Calculations with PBEsol in SIESTA 5.4.2 have given us the density, formation energy and mean nearest-neighbour distance of 9 crystals that contain tungsten, which are set out in the table below. The mean atomic mass in the table is not a result of the calculations but follows directly from the formula.

| crystal | structure | density (g/cm³) | mean atomic mass (u) | formation energy (eV/atom) | mean nearest-neighbour distance (Å) |
|---|---|---|---|---|---|
| WGe2 | I4/mmm | 12.057 | 109.7 | 0.017 | 2.69 |
| W2MoSiGe5 | C2 | 10.631 | 95.0 | −0.047 | 2.62 |
| TiWMo2Si8 | I-4m2 | 6.656 | 54.0 | −0.544 | 2.61 |
| Ni2Pt2W | C2/m | 17.336 | 138.3 | −0.254 | 2.59 |
| W2MoSi6 | C222 | 8.722 | 70.2 | −0.445 | 2.56 |
| ZnWSe4 | P2/c | 7.076 | 94.2 | −0.178 | 2.46 |
| NbWC2 | R-3m | 11.679 | 75.2 | −0.258 | 2.19 |
| TiWO5 | I4mm | 4.260 | 44.5 | −2.480 | 1.85 |
| W3MoO12 | P4mm | 6.243 | 52.5 | −2.183 | 1.83 |

On the whole, crystals with a higher formation energy also tend to have a higher mean atomic mass, although the trend is not without exceptions. Against this trend, W2MoSiGe5 combines a higher formation energy than Ni2Pt2W (−0.047 eV/atom versus −0.254 eV/atom) with a mean atomic mass that is lower (95.0 u versus 138.3 u).

Ni2Pt2W and NbWC2 have almost the same formation energy (−0.254 eV/atom and −0.258 eV/atom), yet their mean atomic mass differs clearly, at 138.3 u and 75.2 u. The formation energy ranges from −2.480 eV/atom for TiWO5 up to 0.017 eV/atom for WGe2.